# Formation energy, volume per atom and density of states near the Fermi level in crystals that contain hafnium

The formation energy, volume per atom and density of states near the Fermi level shown here were calculated for 12 crystals that contain hafnium with GPAW at the PBEsol level.

```
crystal              formation energy (eV/atom)  volume per atom (Å³)  DOS within 0.2 eV of the Fermi level (states/eV per atom)
HfCrN2 (P-3m1)                           −0.960                  10.3                                                      0.344
HfTiN2 (P4/mmm)                          −1.858                  10.5                                                      0.394
Hf3NbN4 (Pm-3m)                          −1.713                  11.2                                                      0.388
ZrHfNi6 (P-6m2)                          −0.519                  12.5                                                      0.247
HfTaCo4Ge4 (Cmmm)                        −0.311                  13.8                                                      0.579
HfTiC (R3m)                              −0.678                  14.4                                                      0.577
HfVSi (P4/nmm)                           −0.774                  15.6                                                      0.454
ScHfTi2Si4 (Pm)                          −0.853                  15.8                                                      0.468
HfTaSiGe (P2_1/m)                        −0.541                  16.5                                                      0.433
Hf2AlCu (P3m1)                           −0.027                  18.1                                                      0.609
HfNb2 (cubic Laves)                       0.049                  19.2                                                      1.865
ZrHfIn2 (P2_1/m)                         −0.172                  22.1                                                      0.653
```

At 22.1 Å³, the volume per atom of ZrHfIn2 is the largest in the table. At 10.3 Å³, that of HfCrN2 is the smallest. For most crystals, the higher the density of states near the Fermi level, the larger the volume per atom. HfTaCo4Ge4 and HfTaSiGe go against this. HfTaCo4Ge4 has the higher density of states near the Fermi level (0.579 states/eV per atom against 0.433 states/eV per atom), yet its volume per atom, 13.8 Å³, is smaller than that of HfTaSiGe, 16.5 Å³. Crystals that contain nitrogen, 3 in number, average 10.7 Å³ in volume per atom, compared with 16.4 Å³ for the rest.